## Point defects in crystals that contain platinum, computed maximum shift of a host atom and outward shift of the neighbours

This table covers 9 point defects in crystals that contain platinum. The columns give maximum shift of a host atom and outward shift of the neighbours, calculated with PET-MAD-S 1.6 in UPET 0.3.1.

```
crystal,crystal structure,defect,max. shift of a host atom (Å),mean outward shift of neighbours (Å)
Ti3PtSi4,Pm,"Pt vacancy, cell of 31 atoms",0.70,-0.16
Al7AgPt5Ru2,R3m,"Ru vacancy (site 1 of 2), cell of 44 atoms",0.37,0.01
PtIrSiGe,Pmc2_1,"Ir-on-Si antisite, cell of 32 atoms",0.24,0.07
In7Pt3,Im-3m,"Pt-on-In antisite (7-fold site), cell of 40 atoms",0.22,-0.07
PdPtTe4,P2_1/c,"Te vacancy (next to 2 Pd, 1 Pt and 1 Te), cell of 23 atoms",0.21,0.06
PtMoO4,Cmmm,"Mo-on-Pt antisite, cell of 24 atoms",0.14,-0.04
LiPtF6,R-3,"Pt-on-Li antisite, cell of 32 atoms",0.13,-0.01
Pd2Pt,P-3m1,"Pd vacancy (next to 6 Pd and 6 Pt), cell of 23 atoms",0.06,-0.03
Pd4Pt,R-3m,"Pt-on-Pd antisite (next to 9 Pd and 3 Pt), cell of 35 atoms",0.01,0.00
```

No clear link between the maximum shift of a host atom and the outward shift of the neighbours appears here. The Ir-on-Si antisite in PtIrSiGe has the largest outward shift of the neighbours in the table, 0.07 Å. The smallest outward shift of the neighbours belongs to the Pt vacancy in Ti3PtSi4, with −0.16 Å.